For 11 point defects in crystals that contain oxygen we have calculated the maximum atomic spin moment and maximum gap near the Fermi level with revPBE, using SIESTA, and the results are collected in the following table. The geometry of each crystal comes from an earlier relaxation with PBEsol, which is a different method from the one used here.

```
crystal,crystal structure,defect,max. spin moment of an atom (μB),max. gap near the Fermi level (eV)
AlGaCu2O4,P-3m1,"Cd-doped, cell of 32 atoms",0.08,1.352
ZrTiO4,I-4m2,"In-doped, cell of 30 atoms",0.19,2.734
LiNbO3,R-3,"Cu interstitial, cell of 41 atoms",0.19,1.289
Cd2SnO4,Imma,"Cd vacancy (6-fold site), cell of 27 atoms",0.26,0.268
MgZnO2,P-4m2,"Zn vacancy, cell of 31 atoms",0.35,2.300
GaIn3O6,R3,"In vacancy (site 1 of 3), cell of 39 atoms",0.45,1.456
YAl3O6,R3,"Y vacancy, cell of 39 atoms",0.51,4.820
ZrHf2TiO8,Pm,"Ta-doped, cell of 24 atoms",0.52,3.170
ZnIn4CdO8,F-43m,"N-doped, cell of 28 atoms",0.55,0.670
SrTiO3,cubic perovskite,4.17% N,0.62,1.243
GaInO3,R32,8.33% N,0.70,0.640
```

Between the maximum atomic spin moment and the maximum gap near the Fermi level no clear relation can be seen in this table. Of all the crystals in the table, GaInO3 with 8.33% N has the largest maximum atomic spin moment, 0.70 μB, and Cd-doped AlGaCu2O4 the smallest, 0.08 μB.